The table below collects the mean nearest-neighbour distance and surface energy of 9 films with (010) faces, all of which were calculated at the MACE-MPA-0 level with MACE.

| crystal | crystal structure | film | mean nearest-neighbour distance (Å) | surface energy (J/m²) |
|---|---|---|---|---|
| Zn4SeS3(010) | Cm | 9.8 Å | 2.33 | 0.394 |
| CoNi3Pd2(010) | Amm2 | 5.6 Å | 2.46 | 1.859 |
| V3Ga(010) | Cmmm | 8.3 Å | 2.52 | 1.814 |
| WMoSi4(010) | Cmmm | 11.7 Å | 2.57 | 2.247 |
| TiSiGe(010) | C2/c | 12.5 Å | 2.59 | 1.453 |
| MoSiGe(010) | Cmmm | 8.1 Å | 2.60 | 1.716 |
| CaZrSi2(010) | Amm2 | 4.1 Å | 2.61 | 1.291 |
| W3Mo(010) | Cmmm | 9.0 Å | 2.71 | 3.168 |
| Ba3Cd2As4(010) | C2/m | 4.7 Å | 2.82 | 0.560 |

Within this table, the surface energy and the mean nearest-neighbour distance show no clear relation to each other.